For 8 cadmium vacancies, maximum shift of a host atom and defect formation energy were computed using PET-OMat-S in UPET, and the results are collected below.

\begin{tabular}{lrrrr}
\hline
crystal & crystal structure & defect & max. shift of a host atom (Å) & defect formation energy (eV) \\
\hline
Mg5Cd & C2/m & Cd vacancy, cell of 35 atoms & 0.1 & 0.808 \\
CdSnAs2 & P-4m2 & Cd vacancy, cell of 31 atoms & 0.4 & 1.648 \\
ZnCd5Se6 & R3 & Cd vacancy (site 3 of 3), cell of 23 atoms & 0.4 & 3.252 \\
ZnCd2Hg2S5 & Cm & Cd vacancy (site 1 of 2), cell of 49 atoms & 0.3 & 3.045 \\
ZnCdSe2 & P3m1 & Cd vacancy (site 1 of 2), cell of 31 atoms & 0.2 & 2.676 \\
YCdPt & I4mm & Cd vacancy, cell of 26 atoms & 1.3 & 0.093 \\
BaCd2Sb2 & P-3m1 & Cd vacancy, cell of 29 atoms & 0.1 & 1.389 \\
Mg2ZnCdTe4 & P3m1 & Cd vacancy, cell of 31 atoms & 0.2 & 2.289 \\
\hline
\end{tabular}

Within this set, the maximum shift of a host atom cannot be read off from the defect formation energy. Mean defect formation energy: 2.816 eV for the 4 crystals that contain zinc, 0.985 eV for all others. Between the Cd vacancy in YCdPt (0.093 eV) and the Cd vacancy in ZnCd5Se6 (3.252 eV) lies the whole spread of defect formation energy in this table.